## Bulk modulus, longitudinal speed of sound and Debye temperature of crystals of three elements

Listed below are the bulk modulus, longitudinal speed of sound and Debye temperature of 8 crystals of three elements, as calculated with PET-OMat-S in UPET.

| crystal | bulk modulus (GPa) | longitudinal speed of sound (km/s) | elastic Debye temperature (K) |
|---|---|---|---|
| TaAlCu2 (P4/mmm) | 151.27 | 4.89 | 352.1 |
| ZnIn2S4 (spinel) | 66.43 | 4.83 | 302.6 |
| HfNb3N4 (C2/c) | 303.67 | 7.36 | 609.8 |
| Al2FeRh (Heusler) | 187.92 | 6.82 | 545.6 |
| SrCu2S2 (I4/mmm) | 74.55 | 4.64 | 293.2 |
| La2GaIn (P4/mmm) | 48.53 | 3.36 | 186.8 |
| AlCu2Mo (P4/mmm) | 164.09 | 5.80 | 429.9 |
| BeAlCo2 (Heusler) | 184.48 | 7.26 | 633.3 |

A higher Debye temperature usually goes with a higher longitudinal speed of sound in this table, with some exceptions. One exception is BeAlCo2: its Debye temperature is higher than that of HfNb3N4 (633.3 K against 609.8 K), yet its longitudinal speed of sound is lower, at 7.26 km/s against 7.36 km/s. At the top end of the longitudinal speed of sound range stands HfNb3N4 with 7.36 km/s. The bottom end is La2GaIn with 3.36 km/s.